Table of minimum optical phonon frequency, elastic constant C11, estimated Vickers hardness and elastic constant C13 for crystals of space group P3m1

Below are 10 crystals of space group P3m1 with their minimum optical phonon frequency, elastic constant C11, estimated Vickers hardness and elastic constant C13. Each value was calculated in MACE 0.3.16 with MACE-MPA-0.

\begin{tabular}{lrrrr}
\hline
crystal & min. optical phonon at Γ (cm⁻¹) & C11 (GPa) & estimated Vickers hardness (GPa) & C13 (GPa) \\
\hline
Si5SnC6 & 84 & 389.36 & 20.04 & 77.3 \\
GaAlN2 & 173 & 322.18 & 15.92 & 70.4 \\
Si5GeSnC5 & 67 & 237.54 & 11.29 & 103.6 \\
Al2Ga4PN5 & 64 & 225.49 & 10.63 & 71.4 \\
Al2Ga3InP6 & 46 & 141.86 & 6.05 & 46.9 \\
Al4Ga2As5P & 40 & 128.44 & 5.19 & 45.4 \\
GaIn2As2P & 47 & 97.67 & 3.76 & 34.3 \\
Ge3Sn2C & 42 & 88.59 & 3.45 & 41.3 \\
Ga2InBSb4 & 34 & 78.66 & 3.45 & 32.6 \\
AlIn3Sb3N & 24 & 54.26 & 0.80 & 31.2 \\
\hline
\end{tabular}

Among these crystals, the estimated Vickers hardness of Si5SnC6 is highest, at 20.04 GPa. The estimated Vickers hardness of AlIn3Sb3N is lowest, at 0.80 GPa. The table shows a trend. Where the elastic constant C11 is higher, the estimated Vickers hardness is mostly higher. Mean estimated Vickers hardness: 3.52 GPa for the 4 crystals that contain indium, 11.09 GPa for the others.